**Table of density and density of states near the Fermi level, crystals of space group Pmm2**

This table holds calculated density and density of states near the Fermi level for 17 crystals of space group Pmm2. The calculations used PBE as implemented in GPAW 26.7.0.

```
crystal     density (g/cm³)  DOS within 0.2 eV of the Fermi level (states/eV per atom)
ZrNi6Mo                8.94                                                      0.817
Fe3Cu5                 8.38                                                      0.656
Ti2VMoSi4              5.09                                                      0.599
Ti2V2CN3               5.62                                                      0.551
Ga3Au3Sn2              9.16                                                      0.475
ZrTi3Si4               4.57                                                      0.475
ZrTiW2Si4              8.12                                                      0.452
Ga3Au3Bi2             10.12                                                      0.438
Ag3Pd3Sn2             10.32                                                      0.405
Ta3NbSi4               9.65                                                      0.372
Zn3Pt3Sn2             11.88                                                      0.344
Ni2SiGe                7.21                                                      0.319
MnIrB4                 9.31                                                      0.313
Ca2Ag2SbAs             5.40                                                      0.310
Cu6SnSb                8.69                                                      0.222
TaNb3N4                9.83                                                      0.203
Si2GeSn                4.16                                                      0.099
```

- Range of the density of states near the Fermi level: from 0.099 states/eV per atom for Si2GeSn to 0.817 states/eV per atom for ZrNi6Mo.
- No trend links the density of states near the Fermi level to the density among the listed crystals.
- The 3 crystals that contain zirconium have a mean density of states near the Fermi level of 0.581 states/eV per atom, the others one of 0.379 states/eV per atom.
- MnIrB4 and Ca2Ag2SbAs have nearly the same density of states near the Fermi level (0.313 states/eV per atom and 0.310 states/eV per atom) but clearly different density (9.31 g/cm³ and 5.40 g/cm³).

PBE typically overestimates volumes a little. Densities are then slightly underestimated. Whether each crystal can actually be made is not settled by these calculations. Some are known only on paper.